Density, mean nearest-neighbour distance and formation energy in a set of crystals of space group C2

Calculations with PBEsol, run in GPAW, provide the density, mean nearest-neighbour distance and formation energy of the 7 crystals of space group C2 listed below.

```
crystal	density (g/cm³)	mean nearest-neighbour distance (Å)	formation energy (eV/atom)
WGe3O8	4.49	1.78	-1.53
Ga3AuPt2	12.72	2.57	-0.43
InAu10Bi	17.27	2.88	-0.04
In2Cu2SeS3	5.11	2.35	-0.49
Na4SiCS6	2.09	2.20	-0.70
Al2Cu2SeS3	3.90	2.29	-0.78
Ga2Cu2SeS3	4.75	2.30	-0.57
```

As a rule, those crystals whose density is higher also have a mean nearest-neighbour distance that is larger. Not every crystal fits. WGe3O8 has a higher density than Na4SiCS6 (4.49 g/cm³ against 2.09 g/cm³), but a smaller mean nearest-neighbour distance (1.78 Å against 2.20 Å). The sequence Al2Cu2SeS3 3.90 g/cm³, Ga2Cu2SeS3 4.75 g/cm³, In2Cu2SeS3 5.11 g/cm³ shows the density growing with each step down the group.